# Calculated density of states near the Fermi level and maximum shift of a host atom of boron interstitials in crystals that contain nitrogen

The table below lists the density of states near the Fermi level and maximum shift of a host atom of 6 boron interstitials in crystals that contain nitrogen, all calculated with r2SCAN in the unnamed plane-wave code.

```
crystal  crystal structure                                                                     defect  DOS within 0.4 eV of the Fermi level (states/eV per atom)  max. shift of a host atom (Å)
ZrN                 I4/mmm  B interstitial, +1.6% biaxial strain in the (001) plane, cell of 33 atoms                                                      0.283                          1.481
W2MoN3                 R32                                           B interstitial, cell of 25 atoms                                                      0.415                          0.727
ZrHfCN              P4/mmm                                           B interstitial, cell of 33 atoms                                                      0.238                          0.452
Ti3MoN2               Imm2    B interstitial, −3% biaxial strain in the (001) plane, cell of 31 atoms                                                      0.558                          0.115
Ti6NO2               P-31m                                           B interstitial, cell of 28 atoms                                                      0.514                          0.103
Ti6NO                P-31c                                           B interstitial, cell of 65 atoms                                                      0.617                          0.032
```

The maximum shift of a host atom ranges from 0.032 Å for the B interstitial in Ti6NO up to 1.481 Å for the B interstitial in ZrN. As a rule, though not without exceptions, the crystals whose maximum shift of a host atom is larger are those whose density of states near the Fermi level is lower. You can see an exception in the B interstitial in ZrN and the B interstitial in ZrHfCN: the B interstitial in ZrN has the larger maximum shift of a host atom of the two, 1.481 Å compared with 0.452 Å, and still its density of states near the Fermi level (0.283 states/eV per atom) is higher than that of the B interstitial in ZrHfCN (0.238 states/eV per atom). Averaged over the 3 crystals that contain titanium, the maximum shift of a host atom comes to 0.083 Å, compared with 0.887 Å for the rest of the table.